### Calculated electron affinity, minimum direct gap and ionisation energy for films that contain tellurium

The table covers 15 films that contain tellurium. For each one it lists the electron affinity, minimum direct gap and ionisation energy, as calculated in GPAW with HSE06@PBE. Keep in mind that the structures were not relaxed with the same method: the relaxation was done with PBEsol.

| crystal | crystal structure | film | electron affinity (eV) | minimum direct gap (eV) | ionisation energy (eV) |
|---|---|---|---|---|---|
| SrTe(110) | rock salt | 7.0 Å | 2.491 | 1.7 | 4.223 |
| RbTlTe(010) | Pnma | 7.7 Å | 2.586 | 1.6 | 4.184 |
| Zn2TeSe(11-20) | R3m | 4.1 Å | 2.855 | 3.3 | 6.144 |
| ZnTe(10-10) | – | 11 Å, Te at the surface | 3.063 | 2.6 | 5.626 |
| ZnCdTeSe(11-20) | P3m1 | 4.3 Å | 3.089 | 3.2 | 6.305 |
| Pb2TeS(11-20) | P3m1 | 4.3 Å | 3.448 | 1.8 | 5.078 |
| NaLiGa2Te4(100) | I-4 | 13.5 Å | 3.518 | 2.3 | 5.788 |
| Mg2HgTe2Se(100) | Imm2 | 6.7 Å | 3.520 | 2.3 | 5.840 |
| HfGeTe4(110) | Cmc2_1 | 3.8 Å | 3.528 | 1.9 | 5.367 |
| CdTe(10-10) | wurtzite | 7.9 Å | 3.591 | 2.1 | 5.688 |
| Cd3TeSeS(010) | Cm | 6.5 Å | 3.711 | 2.4 | 6.077 |
| Te8S(100) | C2 | 14.7 Å | 3.970 | 0.9 | 4.895 |
| Ge5Te3S2(010) | Cm | 6.0 Å | 4.023 | 0.9 | 4.921 |
| Hg5Te2S3(110) | – | 10 Å, Te at the surface | 4.155 | 0.9 | 5.011 |
| GaInTeS(100) | Pmn2_1 | 6.1 Å | 4.706 | 1.0 | 5.513 |

- The ionisation energy runs from 4.184 eV for RbTlTe(010) up to 6.305 eV for ZnCdTeSe(11-20).
- A higher ionisation energy usually goes with a larger minimum direct gap in this table. This is a tendency, and it has exceptions.
- The tendency does not hold everywhere. Take Ge5Te3S2(010) and RbTlTe(010): Ge5Te3S2(010) has the higher ionisation energy, 4.921 eV against 4.184 eV, but its minimum direct gap of 0.9 eV is smaller than the 1.6 eV of RbTlTe(010).
- Averaged over the 4 crystals that contain selenium, the ionisation energy is 6.091 eV, compared with 5.118 eV for the remaining ones.